### Calculated net spin moments per atom of crystals that contain platinum

For 16 crystals that contain platinum, we calculated the net spin moments per atom with SCAN as implemented in VASP 6.6.1. The geometries come from an earlier relaxation with PBEsol. The mean atomic mass in the table is not a result of the calculations. It follows directly from the chemical formula.

```
crystal,net moment per atom (μB),mean atomic mass (u)
Fe3Ni2Pt (Cmmm),1.724,80
Co2PdPt (C2/m),1.101,105
Fe3Pd4Pt (Pmmm),1.391,99
MnAgPtGe (F-43m),1.095,108
MnFeCo3Pt3 (P4mm),1.606,109
Mn2Ni5Pt (Pmmm),1.355,75
Ni3Pt (R-3m),0.653,93
MnPtSb (P4_2/mmc),1.518,124
Fe2NiPt (Pmmm),1.745,91
Pt2Re2SnSb (R3m),0.463,167
Fe7Pt (Cmmm),2.346,73
FeCoNiPt (Pmm2),1.539,92
VPt3 (I4/mmm),0.252,159
Nb5VPt2 (P-4m2),0.080,113
FeCoNiPt (Pm),1.483,92
Co2PtIr (C2/m),1.146,126
```

There is a tendency for the mean atomic mass to be lower where the net spin moment per atom is larger. The tendency does not hold for MnPtSb and Ni3Pt. Although MnPtSb has a larger net spin moment per atom, 1.518 μB compared with 0.653 μB, its mean atomic mass of 124 u is higher than the 93 u of Ni3Pt.